**Poisson's ratio, longitudinal speed of sound and minimum direct gap of crystals that contain selenium**

The Poisson's ratio, longitudinal speed of sound and minimum direct gap given here for 10 crystals that contain selenium were calculated, with r2SCAN as the method and VASP 6.6.1 as the code.

| crystal | Poisson's ratio | longitudinal speed of sound (km/s) | minimum direct gap (eV) |
|---|---|---|---|
| Al4SeC2S (I-4) | 0.244 | 8.1 | 1.866 |
| OsSe2 (Pnnm) | 0.232 | 5.3 | 0.832 |
| In4SeC2S (I-4) | 0.301 | 4.8 | 0.791 |
| GaCuSe2 (I-42d) | 0.300 | 4.5 | 0.560 |
| Cd2SeS (R-3m) | 0.296 | 4.4 | 0.345 |
| Be2Cd3Se4S (I-4m2) | 0.337 | 4.3 | 1.498 |
| GaInCu2Se4 (I-4) | 0.315 | 4.2 | 0.319 |
| GaAgSe2 (P-4m2) | 0.358 | 3.8 | 0.327 |
| Cd3HgSeS3 (P3m1) | 0.374 | 3.8 | 0.517 |
| Cd2HgSeS2 (P3m1) | 0.374 | 3.6 | 0.394 |

- As a rule, the longitudinal speed of sound tends to be higher where the minimum direct gap is larger.
- Against the tendency, the longitudinal speed of sound of Cd2HgSeS2 is lower than that of GaInCu2Se4 (3.6 km/s against 4.2 km/s), even though Cd2HgSeS2 has the larger minimum direct gap (0.394 eV against 0.319 eV).
- Likewise, Be2Cd3Se4S has a larger minimum direct gap than In4SeC2S, at 1.498 eV compared with 0.791 eV, and still its longitudinal speed of sound is lower, with 4.3 km/s for Be2Cd3Se4S against 4.8 km/s for In4SeC2S.
- For the 3 entries that contain gallium, the minimum direct gap averages 0.402 eV. The remaining entries average 0.892 eV.